This table gives surface energy and band gap for 8 films with (010) faces that contain phosphorus. They were computed in ABINIT at the PBE level.

```
crystal          crystal structure    film  surface energy (J/m²)  band gap (eV)
AlGa2P2N(010)                   Cm   3.7 Å                   0.55            2.2
AlGa3AsP3(010)                  Cm   3.9 Å                   0.56            1.9
In3SbP2(010)                  Imm2  13.1 Å                   0.57            0.4
AlGa3As2P2(010)                 Cm   8.0 Å                   0.66            1.2
Al2Ga2AsP3(010)                 Cm   9.8 Å                   0.68            1.6
Ga3SbP2(010)                  Imm2   6.1 Å                   0.73            0.0
AlGaInP3(010)                   Cm   6.0 Å                   0.77            0.7
Ru2AsP(010)                 Pmc2_1   6.5 Å                   1.88            0.0
```

Where the surface energy is higher, the band gap is mostly smaller. Compare Al2Ga2AsP3(010) and In3SbP2(010): the surface energy is 0.68 J/m² for Al2Ga2AsP3(010) and 0.57 J/m² for In3SbP2(010), while the band gap is 1.6 eV and 0.4 eV. So the crystal with the higher surface energy here has the larger band gap. AlGa3AsP3(010) and In3SbP2(010) have nearly the same surface energy, 0.56 J/m² and 0.57 J/m², but clearly different band gaps, 1.9 eV and 0.4 eV.